The table lists 7 sheets that contain oxygen with their effective electron mass and band gap. All values were calculated with r2SCAN in GPAW.

```
crystal   electron mass (mₑ)  band gap (eV)
CaH2O2                  0.76            4.5
Sb2AsPO8                1.05            4.2
PbO                     0.42            3.2
MgSn3O4                 0.76            3.0
CdH2O2                  0.46            2.9
GeO                     0.65            2.6
CdSn3O4                 2.54            1.7
```

The band gap ranges from 1.7 eV for CdSn3O4 to 4.5 eV for CaH2O2. No clear pattern connects the effective electron mass with the band gap in this table.